**Films with (100) faces and their work function and density of states near the Fermi level**

This table gives work function and density of states near the Fermi level for 9 films with (100) faces. The values are not measured. They were calculated with PW91, using SIESTA. Before these calculations, the structures had been relaxed with PBEsol, which is a different method.

| crystal | crystal structure | film | work function (eV) | DOS within 0.2 eV of the Fermi level (states/eV per atom) |
|---|---|---|---|---|
| BaSrRuO4(100) | I4mm | 7.8 Å | 2.6 | 0.65 |
| Ta2NbC3(100) | C2/m | 13.3 Å | 3.4 | 0.25 |
| WSO(100) | Cmmm | 10.4 Å | 4.6 | 0.67 |
| Sr2HfRuO6(100) | I4/m | 11.2 Å | 4.0 | 0.21 |
| TiSi(100) | Pnma | 9.7 Å | 2.7 | 0.54 |
| BaRh2AsP(100) | I4mm | 5.9 Å | 3.5 | 0.69 |
| NiPtSiGe(100) | Pmn2_1 | 3.5 Å | 4.8 | 0.65 |
| NiCu2Sn(100) | Pmmn | 8.6 Å | 4.5 | 0.49 |
| Nb2AsP(100) | Imm2 | 6.7 Å | 4.4 | 0.65 |

BaRh2AsP(100) has the highest density of states near the Fermi level, 0.69 states/eV per atom. Sr2HfRuO6(100) has the lowest, 0.21 states/eV per atom. There is no clear trend linking the work function to the density of states near the Fermi level in this set of crystals.